All values in the table come from r2SCAN calculations in the unnamed plane-wave code, and they cover the Debye temperature, density, bulk modulus and shear modulus of 6 crystals that contain lead.

\begin{tabular}{lrrrr}
\hline
crystal & elastic Debye temperature (K) & density (g/cm³) & bulk modulus (GPa) & shear modulus (GPa) \\
\hline
Pb4TeSe3 (R3m) & 150.3 & 7.9 & 33.9 & 16 \\
CdCu2PbTeS3 (Cm) & 209.8 & 5.8 & 58.7 & 19 \\
CdPb5S6 (C2/m) & 219.8 & 7.2 & 55.9 & 28 \\
ZrTiPb2O6 (Cm) & 315.5 & 7.8 & 116.9 & 40 \\
RbPbI3 (cubic perovskite) & 115.7 & 4.4 & 16.6 & 7 \\
CsPbBr3 (cubic perovskite) & 135.8 & 4.6 & 21.2 & 9 \\
\hline
\end{tabular}

Looking at density, Pb4TeSe3 comes out highest at 7.9 g/cm³ and RbPbI3 lowest at 4.4 g/cm³. Where the density is higher, the Debye temperature tends to be higher too. Pb4TeSe3 doesn't follow this. Its density is higher than that of CdPb5S6 (7.9 g/cm³ against 7.2 g/cm³), yet its Debye temperature, 150.3 K, is lower than the 219.8 K of CdPb5S6.